## Films that contain indium: electron affinity, ionisation energy and band gap

Here are 7 films that contain indium with their electron affinity, ionisation energy and band gap, all calculated with r2SCAN+D4 in the unnamed plane-wave code. I relaxed the crystal structures beforehand with PBEsol, a different method from the one behind these values.

```
crystal          crystal structure    film  electron affinity (eV)  ionisation energy (eV)  band gap (eV)
GaIn2Sb2As(010)               Imm2  13.3 Å                     4.3                   4.630            0.3
In2PN(110)                  Pmc2_1  16.6 Å                     4.8                   5.375            0.6
GaIn3N4(11-20)                 R3m   8.6 Å                     4.7                   5.346            0.7
GaInSb2(11-20)                 R3m   8.9 Å                     3.9                   4.774            0.9
AlIn4Sb2P3(010)                R3m   8.6 Å                     3.9                   5.198            1.3
In2AsP(11-20)                  R3m   4.2 Å                     3.5                   5.439            1.9
InF3(11-20)                   R-3c   8.1 Å                     6.2                  10.037            3.9
```

Crystals with a higher ionisation energy mostly have a larger band gap as well, though not without exception. Against this tendency, In2PN(110) has a higher ionisation energy than GaInSb2(11-20) (5.375 eV against 4.774 eV) and yet a smaller band gap (0.6 eV against 0.9 eV). InF3(11-20) has the largest band gap in the table, 3.9 eV, and GaIn2Sb2As(010) the smallest, 0.3 eV. Averaged over the crystals that contain gallium, 3 in all, the band gap is 0.6 eV. For the rest it is 1.9 eV.